The table lists the entropy at 298 K and bulk modulus of 12 crystals of space group P3m1, as calculated at the PET-OMAD-S level with UPET 0.3.1.

| crystal | entropy at 298 K (J/(K·mol of atoms)) | bulk modulus (GPa) |
|---|---|---|
| ScAl2N3 | 13 | 171.83 |
| MoSi3C4 | 14 | 213.34 |
| TiSi3C4 | 11 | 194.72 |
| Ga2InP3 | 29 | 71.85 |
| GaB2P3 | 16 | 123.10 |
| MgCd2Te2Se | 43 | 41.11 |
| Ga2InN3 | 19 | 157.47 |
| MgZn2S3 | 29 | 67.84 |
| GaInSb2 | 43 | 43.70 |
| ZnBeCdTe3 | 39 | 46.98 |
| CsRbPdC2 | 37 | 32.70 |
| GaInBP3 | 25 | 85.24 |

The bulk modulus and the entropy at 298 K are found to change in opposite directions in most cases. Not every pair fits. For GaInSb2 the bulk modulus is 43.70 GPa and the entropy at 298 K is 43 J/(K·mol of atoms). For CsRbPdC2 they are 32.70 GPa and 37 J/(K·mol of atoms). The entropy at 298 K of GaInSb2 is higher, although its bulk modulus is higher.